# Calculated band gaps for crystals that contain germanium

Below you'll find the band gaps of 10 crystals that contain germanium. Everything was calculated in Quantum ESPRESSO 7.5 at the LDA level. All structures had already been relaxed with PBEsol before these calculations. The mean atomic mass follows directly from the chemical formula, so no calculation was needed for it.

```
crystal                mean atomic mass (u)  band gap (eV)
Y2SiGeO7 (Cm)                         35.50          4.390
Mg2GeO4 (spinel)                      26.46          3.232
Hf2SiGeO8 (Cmm2)                      48.81          2.700
Ge2SiN4 (Cc)                          32.77          2.634
HfSi4GeN8 (I-4)                       33.97          2.381
Ge5Te2Se2S (Cm)                       80.84          0.277
SiGePb2O8 (I-4)                       53.59          0.000
TiPdGe (P-62m)                        75.64          0.000
Zn2Co2Ru2SiGe (P-4m2)                 68.94          0.000
Ge2SeS (R-3m)                         64.07          0.000
```

Crystals with a larger band gap mostly have a lower mean atomic mass. One exception is Ge5Te2Se2S against SiGePb2O8: Ge5Te2Se2S has the larger band gap (0.277 eV versus 0.000 eV), but its mean atomic mass is higher, 80.84 u versus 53.59 u. Of the crystals listed, 4 contain oxygen. Their band gap averages 2.580 eV, against 0.882 eV for the remaining ones.